## Computed change in volume per atom and density of states near the Fermi level for point defects in crystals that contain silicon

Each row of the table is one of 10 point defects in crystals that contain silicon, and the columns give the change in volume per atom and density of states near the Fermi level. These values were obtained by calculation with r2SCAN in the unnamed code.

```
crystal,crystal structure,defect,change in volume (%),DOS within 0.4 eV of the Fermi level (states/eV per atom)
HfTiIr2Si4,Pm,"6.25% Zn, +2% biaxial strain in the (001) plane",0.4,0.448
YSi2,I4_1/amd,"Sb-doped, cell of 54 atoms",1.9,0.388
Ti3MoSi8,Imm2,"Hf-doped, cell of 60 atoms",0.8,0.367
ZrHfTi2Si4,P-1,"Ga-doped, cell of 32 atoms",0.6,0.350
NbPt2Si3,Pmc2_1,"Ti-doped, cell of 24 atoms",-0.3,0.329
AlCo2Si2,P-3m1,"Ni-doped, cell of 45 atoms",0.2,0.292
Co4NiSi10,R-3m,"Ga-doped, cell of 45 atoms",0.5,0.281
Co3NiSi8,Cmmm,3.12% Ge,0.5,0.243
WSiGe,Cm,6.67% Sb,1.2,0.162
Si6GeC5,Cm,8.33% Ga,0.5,0.040
```

The largest change in volume per atom belongs to Sb-doped YSi2 (1.9 %), the smallest to Ti-doped NbPt2Si3 (−0.3 %). If you look for a link between change in volume per atom and density of states near the Fermi level here, you will not find a clear one.